## Results for crystals of space group Pnma that contain selenium: transverse speed of sound and mean nearest-neighbour distance

We start with 10 crystals of space group Pnma that contain selenium. Their transverse speed of sound and mean nearest-neighbour distance were calculated with PBEsol in the unnamed plane-wave code, and the table shows the results. The mean atomic mass in the table is not a calculated result. It follows directly from the chemical formula.

| crystal | transverse speed of sound (km/s) | mean atomic mass (u) | mean nearest-neighbour distance (Å) |
|---|---|---|---|
| SnSeO4 | 1.535 | 43.6 | 1.76 |
| CuPSe | 2.346 | 57.8 | 2.23 |
| LaScSe3 | 2.360 | 84.2 | 2.71 |
| LaYSe3 | 2.033 | 92.9 | 2.82 |
| BaZrSe3 | 2.175 | 93.1 | 2.76 |
| LaInSe3 | 1.814 | 98.1 | 2.75 |
| AgSbSe | 1.380 | 102.9 | 2.59 |
| LaLuSe3 | 1.996 | 110.2 | 2.78 |
| Bi2SeS2 | 1.367 | 112.2 | 2.70 |
| TlAgSe | 1.242 | 130.4 | 2.81 |

The transverse speed of sound ranges from 1.242 km/s for TlAgSe up to 2.360 km/s for LaScSe3. A higher transverse speed of sound and a lower mean atomic mass tend to go together in these crystals, even if not every crystal fits the pattern.

Look at BaZrSe3 and SnSeO4 to see that the rule is not strict: BaZrSe3 has a higher transverse speed of sound (2.175 km/s against 1.535 km/s), but a higher mean atomic mass (93.1 u against 43.6 u). If we separate out the 4 crystals that contain lanthanum, their transverse speed of sound averages 2.051 km/s, against 1.674 km/s for the others.